Overview of band gaps in crystals with the wurtzite structure

For 8 crystals with the wurtzite structure, the band gaps were calculated with PBE using FLEUR, and the results are given below. A prior relaxation with PBEsol provided the crystal structures for these calculations. Unlike the other columns, the mean atomic mass comes directly from the formula, not from the calculations.

```
crystal  band gap (eV)  mean atomic mass (u)
BN                5.18                    12
AlN               4.18                    20
GaN               1.95                    42
MoN               0.00                    55
InN               0.00                    64
CuI               1.33                    95
CdSe              0.67                    96
HgSe              0.00                   140
```

The mean atomic mass generally runs against the band gap: a larger band gap mostly comes with a lower mean atomic mass. The tendency does not hold for CuI and MoN. With 1.33 eV against 0.00 eV, CuI leads in band gap, while its mean atomic mass of 95 u is higher than the 55 u of MoN. The tendency also fails for CdSe relative to InN: despite a larger band gap (0.67 eV against 0.00 eV), CdSe shows a higher mean atomic mass, namely 96 u against 64 u. In the series BN 5.18 eV, AlN 4.18 eV, GaN 1.95 eV, InN 0.00 eV, one element moves down its group, and the band gap falls at each step.